## Computed mean nearest-neighbour distance, lattice parameter c, density of states near the Fermi level and formation energy across crystals of space group Pmm2 that contain iridium

The table lists mean nearest-neighbour distance, lattice parameter c, density of states near the Fermi level and formation energy for 12 crystals of space group Pmm2 that contain iridium. All values were calculated with PBEsol in GPAW 26.7.0.

| crystal | mean nearest-neighbour distance (Å) | c (Å) | DOS within 0.2 eV of the Fermi level (states/eV per atom) | formation energy (eV/atom) |
|---|---|---|---|---|
| PtIrW2 | 2.7286 | 4.860 | 0.5 | −0.30 |
| PtIrWMo | 2.7218 | 4.864 | 0.5 | −0.33 |
| Pt2Ir2WMo3 | 2.7200 | 4.857 | 0.5 | −0.34 |
| CuIrW2 | 2.6876 | 4.772 | 0.6 | 0.01 |
| AgIrW2 | 2.7524 | 4.902 | 0.7 | 0.21 |
| CuIrWMo | 2.6806 | 4.773 | 0.7 | −0.03 |
| AgIrWMo | 2.7472 | 4.912 | 0.7 | 0.16 |
| Ag2AuIr | 2.7734 | 4.855 | 0.7 | 0.29 |
| Ag3Ir | 2.7270 | 4.935 | 0.7 | 0.33 |
| IrMo3 | 2.7056 | 4.880 | 1.0 | 0.04 |
| Co2AgIr | 2.5536 | 4.726 | 1.1 | 0.37 |
| Ni3Ir | 2.5083 | 4.347 | 1.7 | 0.05 |

The largest lattice parameter c belongs to Ag3Ir (4.935 Å). The smallest lattice parameter c belongs to Ni3Ir (4.347 Å). As a rule, a larger mean nearest-neighbour distance goes with a larger lattice parameter c. Some crystals may not follow it. Not every crystal fits. Ag2AuIr has a larger mean nearest-neighbour distance than Ag3Ir (2.7734 Å against 2.7270 Å), but a smaller lattice parameter c (4.855 Å against 4.935 Å).

Not all of these crystals may be possible to make. The calculations do not settle this, and some exist only on paper.